## Calculated formation energy and minimum direct gap for crystals of two elements

The table lists formation energy and minimum direct gap for 12 crystals of two elements, calculated with revPBE+D3(BJ) in CP2K 2026.2. The mean atomic mass is fixed by the chemical formula rather than computed.

```json
[
  {"crystal": "MgF2 (Pa-3)", "formation energy (eV/atom)": -3.39, "mean atomic mass (u)": 20.77, "minimum direct gap (eV)": 6.78},
  {"crystal": "MgF2 (rutile)", "formation energy (eV/atom)": -3.42, "mean atomic mass (u)": 20.77, "minimum direct gap (eV)": 6.84},
  {"crystal": "CdS (zinc blende)", "formation energy (eV/atom)": -0.72, "mean atomic mass (u)": 72.23, "minimum direct gap (eV)": 1.23},
  {"crystal": "CdS (NiAs type)", "formation energy (eV/atom)": -0.68, "mean atomic mass (u)": 72.23, "minimum direct gap (eV)": 0.80},
  {"crystal": "CdS (wurtzite)", "formation energy (eV/atom)": -0.72, "mean atomic mass (u)": 72.23, "minimum direct gap (eV)": 1.32},
  {"crystal": "CdS (rock salt)", "formation energy (eV/atom)": -0.74, "mean atomic mass (u)": 72.23, "minimum direct gap (eV)": 2.00},
  {"crystal": "GaSe (P6_3/mmc)", "formation energy (eV/atom)": -0.58, "mean atomic mass (u)": 74.35, "minimum direct gap (eV)": 0.88},
  {"crystal": "RbBr (rock salt)", "formation energy (eV/atom)": -2.04, "mean atomic mass (u)": 82.69, "minimum direct gap (eV)": 4.46},
  {"crystal": "RbBr (CsCl type)", "formation energy (eV/atom)": -2.04, "mean atomic mass (u)": 82.69, "minimum direct gap (eV)": 4.36},
  {"crystal": "In2Se3 (Imm2)", "formation energy (eV/atom)": -0.49, "mean atomic mass (u)": 93.31, "minimum direct gap (eV)": 0.23},
  {"crystal": "CdSe (wurtzite)", "formation energy (eV/atom)": -0.54, "mean atomic mass (u)": 95.69, "minimum direct gap (eV)": 0.75},
  {"crystal": "ZnTe (wurtzite)", "formation energy (eV/atom)": -0.44, "mean atomic mass (u)": 96.49, "minimum direct gap (eV)": 1.42}
]
```

The formation energy ranges from -3.42 eV/atom for MgF2 (rutile) up to -0.44 eV/atom for ZnTe. In most pairs, the crystal with the larger minimum direct gap has the lower formation energy. ZnTe and CdS (NiAs type) go against this. The minimum direct gap is 1.42 eV for ZnTe and 0.80 eV for CdS (NiAs type), while the formation energy is -0.44 eV/atom for ZnTe and -0.68 eV/atom for CdS (NiAs type), so ZnTe has the higher formation energy despite its larger minimum direct gap. A mean formation energy of -0.68 eV/atom holds for the 5 crystals that contain cadmium, compared with -1.77 eV/atom for the others.